Computed formation energy and density of states near the Fermi level for a set of crystals that contain tin

The following table gathers calculated values of the formation energy and density of states near the Fermi level for 18 crystals that contain tin. All of them come from PBEsol calculations carried out in CP2K 2026.2. It should be kept in mind that some of these crystals exist only on paper. The calculations do not show whether each of them can actually be made.

```
crystal,structure,formation energy (eV/atom),DOS within 0.2 eV of the Fermi level (states/eV per atom)
Ca6SiSnN2,Fm-3m,-0.7851,0.78
NbSi2SnC2,P3m1,0.4867,0.66
Si2Sn,P6/mmm,0.4241,0.56
HfNi2Sn,Heusler,-0.4451,0.55
ZrSi2SnC2,P3m1,0.3585,0.55
SnSb,rock salt,-0.0228,0.47
AgPdPt4Sn2,R3m,-0.1170,0.41
PtSnO2,R-3m,-0.5716,0.39
Sn5TeSe4,I-4m2,-0.2018,0.37
Au3PdSn4,P2/m,-0.2349,0.35
Al3Ni4Sn,Im-3m,-0.3976,0.35
MnAl2ReSn2,P-4m2,0.0389,0.33
Ag3Au3Sn2,R3m,0.0230,0.27
Li3Ag3Sn2,Pmm2,-0.2539,0.24
Ti2SnCN2,P3m1,-0.6695,0.24
ZnSnSe2,R-3m,-0.3880,0.16
Mg2GeSnSe6,R3,-0.5167,0.13
SnC,R3m,0.9546,0.09
```

The density of states near the Fermi level spans a range from 0.09 states/eV per atom for SnC to 0.78 states/eV per atom for Ca6SiSnN2. The density of states near the Fermi level does not follow the formation energy in any recognisable way across this set. A useful split is between the 4 crystals that contain silicon and the others. The mean density of states near the Fermi level is 0.64 states/eV per atom for the former and 0.31 states/eV per atom for the latter.